### Table: ionisation energy, electron affinity and band gap of films with (11-20) faces

The table lists the ionisation energy, electron affinity and band gap of 9 films with (11-20) faces, calculated with HSE03 in VASP. The calculations use geometries relaxed earlier with PBEsol.

```
crystal	crystal structure	film	ionisation energy (eV)	electron affinity (eV)	band gap (eV)
Mg3Bi2(11-20)	P-3m1	4.7 Å	4.70	3.438	1.3
Pb5TeSe2S2(11-20)	R-3m	4.3 Å	5.00	3.139	1.9
AlInP2(11-20)	R3m	6.0 Å	5.79	4.751	1.0
AlGaInP3(11-20)	P3m1	7.9 Å	5.79	3.972	1.8
Zn2TeS(11-20)	P3m1	6.1 Å	6.04	3.215	2.8
CdO(11-20)	wurtzite	7.3 Å	6.68	4.999	1.7
AgHF2(11-20)	R-3m	5.6 Å	7.05	3.357	3.7
BN(11-20)	wurtzite	6.4 Å	7.19	2.441	4.8
Mg2BrCl3(11-20)	P-6m2	8.6 Å	7.36	3.232	4.1
```

Crystals with a larger electron affinity tend to have a smaller band gap, though not without exception. AgHF2(11-20) is an exception to this: its electron affinity is larger than that of Pb5TeSe2S2(11-20) (3.357 eV against 3.139 eV), yet its band gap is larger (3.7 eV against 1.9 eV). CdO(11-20) shows the largest electron affinity in the table (4.999 eV). The smallest electron affinity belongs to BN(11-20) (2.441 eV).